Below, the density, volume per atom and density of states near the Fermi level are listed for 13 crystals of space group Cmmm that contain copper. These values were obtained from calculations with PBE in GPAW.

```json
[
  {"crystal": "CuRh", "density (g/cm³)": 10.234, "volume per atom (Å³)": 13.50, "DOS within 0.2 eV of the Fermi level (states/eV per atom)": 1.302},
  {"crystal": "CuIr", "density (g/cm³)": 15.472, "volume per atom (Å³)": 13.73, "DOS within 0.2 eV of the Fermi level (states/eV per atom)": 1.005},
  {"crystal": "CoCu", "density (g/cm³)": 8.748, "volume per atom (Å³)": 11.62, "DOS within 0.2 eV of the Fermi level (states/eV per atom)": 0.969},
  {"crystal": "AlCoCu2", "density (g/cm³)": 7.175, "volume per atom (Å³)": 12.32, "DOS within 0.2 eV of the Fermi level (states/eV per atom)": 0.597},
  {"crystal": "AlCu2Ir", "density (g/cm³)": 10.764, "volume per atom (Å³)": 13.36, "DOS within 0.2 eV of the Fermi level (states/eV per atom)": 0.566},
  {"crystal": "NiCu3", "density (g/cm³)": 8.848, "volume per atom (Å³)": 11.70, "DOS within 0.2 eV of the Fermi level (states/eV per atom)": 0.528},
  {"crystal": "CaLiCu4", "density (g/cm³)": 5.145, "volume per atom (Å³)": 16.20, "DOS within 0.2 eV of the Fermi level (states/eV per atom)": 0.396},
  {"crystal": "NiCu7", "density (g/cm³)": 8.800, "volume per atom (Å³)": 11.88, "DOS within 0.2 eV of the Fermi level (states/eV per atom)": 0.380},
  {"crystal": "AlCu2Pt", "density (g/cm³)": 10.576, "volume per atom (Å³)": 13.71, "DOS within 0.2 eV of the Fermi level (states/eV per atom)": 0.379},
  {"crystal": "CrCuF4", "density (g/cm³)": 4.095, "volume per atom (Å³)": 12.95, "DOS within 0.2 eV of the Fermi level (states/eV per atom)": 0.365},
  {"crystal": "AlCu", "density (g/cm³)": 5.385, "volume per atom (Å³)": 13.96, "DOS within 0.2 eV of the Fermi level (states/eV per atom)": 0.273},
  {"crystal": "ZnCuH4", "density (g/cm³)": 4.114, "volume per atom (Å³)": 8.94, "DOS within 0.2 eV of the Fermi level (states/eV per atom)": 0.194},
  {"crystal": "AlCuH4", "density (g/cm³)": 3.137, "volume per atom (Å³)": 8.34, "DOS within 0.2 eV of the Fermi level (states/eV per atom)": 0.019}
]
```

Where the density is higher, the density of states near the Fermi level is mostly higher too. Against this tendency, AlCu2Pt has a higher density than AlCoCu2 (10.576 g/cm³ against 7.175 g/cm³) and still a lower density of states near the Fermi level (0.379 states/eV per atom against 0.597 states/eV per atom). The highest density of states near the Fermi level in the table is found for CuRh (1.302 states/eV per atom), and the lowest for AlCuH4 (0.019 states/eV per atom). Similar values of density, 8.748 g/cm³ for CoCu and 8.800 g/cm³ for NiCu7, go here with clearly different densities of states near the Fermi level: 0.969 states/eV per atom and 0.380 states/eV per atom.